## Crystals of space group P6_3/mmc and their elastic constant C13 and shear modulus

We calculated the elastic constant C13 and shear modulus of 11 crystals of space group P6_3/mmc with MACE-MPA-0, using MACE 0.3.16, and the results are listed below.

```
crystal   C13 (GPa)  shear modulus (GPa)
Ga2W         126.67                30.94
ScInSe3       24.63                12.12
Na2AgSn       14.92                11.86
InPb2N        21.97                10.52
EuPdSb        46.03                21.28
GaCuS2        43.56                21.16
MgCu2Sn       34.97                20.69
LaZnPd2       50.68                28.93
InCoCu        56.27                36.39
ScInO3        81.33                55.64
Zn4Ga2O7      94.21                45.59
```

Crystals with a higher elastic constant C13 tend to have a higher shear modulus as well, though not in every case. An example that breaks the pattern: Ga2W (elastic constant C13 126.67 GPa, shear modulus 30.94 GPa) and ScInO3 (elastic constant C13 81.33 GPa, shear modulus 55.64 GPa). Although the elastic constant C13 of Ga2W is higher, its shear modulus is lower. The highest shear modulus in the table belongs to ScInO3 (55.64 GPa). The lowest shear modulus belongs to InPb2N (10.52 GPa).